For 7 crystals that contain gold, the Grüneisen parameter, Debye temperature and heat capacity at 300 K were calculated at the PET-OMAD-S level using UPET. The results are collected in the following table.

| crystal | Grüneisen parameter at 300 K | elastic Debye temperature (K) | isobaric heat capacity at 300 K (J/(K·mol of atoms)) |
|---|---|---|---|
| InAg2Au (P-3m1) | 2.98 | 202.5 | 25.8 |
| CdAu (Pmma) | 2.97 | 166.9 | 25.9 |
| ScAu4 (I4/m) | 2.89 | 219.7 | 25.2 |
| CaAuAs (half-Heusler) | 2.84 | 171.2 | 25.5 |
| Y2AgAu (Heusler) | 2.07 | 220.3 | 25.2 |
| HfAu (P4/nmm) | 1.89 | 247.8 | 24.7 |
| Zr3Au (Pm-3n) | 1.63 | 304.6 | 24.4 |

The highest heat capacity at 300 K in the table belongs to CdAu, with 25.9 J/(K·mol of atoms). The lowest belongs to Zr3Au, with 24.4 J/(K·mol of atoms). A higher Debye temperature mostly goes with a lower heat capacity at 300 K in this table. Compare InAg2Au and CaAuAs: the Debye temperature is 202.5 K for InAg2Au and 171.2 K for CaAuAs, so InAg2Au has the higher Debye temperature. Its heat capacity at 300 K, however, is higher: 25.8 J/(K·mol of atoms) against 25.5 J/(K·mol of atoms).